Films with (100) faces compared by electron affinity, minimum direct gap and ionisation energy

Calculated with HSEsol in VASP 6.6.1, the electron affinity, minimum direct gap and ionisation energy of 13 films with (100) faces are collected in the table below. Prior to the calculations, each structure was relaxed with PBEsol.

| crystal | crystal structure | film | electron affinity (eV) | minimum direct gap (eV) | ionisation energy (eV) |
|---|---|---|---|---|---|
| NaZnP(100) | P4/nmm | 10.0 Å | 3.0 | 1.288 | 4.242 |
| BaZnSO(100) | Cmcm | 3.9 Å | 1.9 | 3.783 | 5.650 |
| ZrO2(100) | – | 7 Å, O at the surface | 2.0 | 5.035 | 6.955 |
| ZrTiO4(100) | I-4m2 | 5.8 Å | 3.6 | 4.378 | 7.744 |
| Li3ICl2(100) | I4/mmm | 11.6 Å | 1.7 | 4.156 | 5.822 |
| TiGeO4(100) | Pmn2_1 | 5.8 Å | 4.6 | 4.589 | 9.170 |
| Si2Sn(100) | I4_1/amd | 6.1 Å, H-capped | 3.4 | 1.522 | 4.915 |
| GaInP2(100) | Pmn2_1 | 8.0 Å | 3.5 | 2.601 | 5.923 |
| AlPS4(100) | I-4 | 8.3 Å | 4.1 | 3.192 | 7.171 |
| Pb2SeS(100) | Pmn2_1 | 6.4 Å | 3.9 | 1.439 | 4.810 |
| SiGe(100) | Pmma | 9.8 Å, H-capped | 3.3 | 1.681 | 4.940 |
| LiCuBr2(100) | Pmn2_1 | 6.0 Å | 2.6 | 3.926 | 6.484 |
| TiO2(100) | P4_2/mnm | 13.8 Å | 5.0 | 3.696 | 8.694 |

The largest minimum direct gap in the table belongs to ZrO2(100) (5.035 eV), the smallest to NaZnP(100) (1.288 eV). By and large, minimum direct gap increases along with ionisation energy across these crystals. Against the tendency, AlPS4(100) shows a higher ionisation energy than Li3ICl2(100) (7.171 eV vs. 5.822 eV), while its minimum direct gap is smaller (3.192 eV vs. 4.156 eV). For Li3ICl2(100) and GaInP2(100), ionisation energy is almost identical at 5.822 eV and 5.923 eV, whereas minimum direct gap differs clearly, at 4.156 eV and 2.601 eV. Mean minimum direct gap: 4.296 eV for the 5 crystals that contain oxygen, 2.476 eV for all others.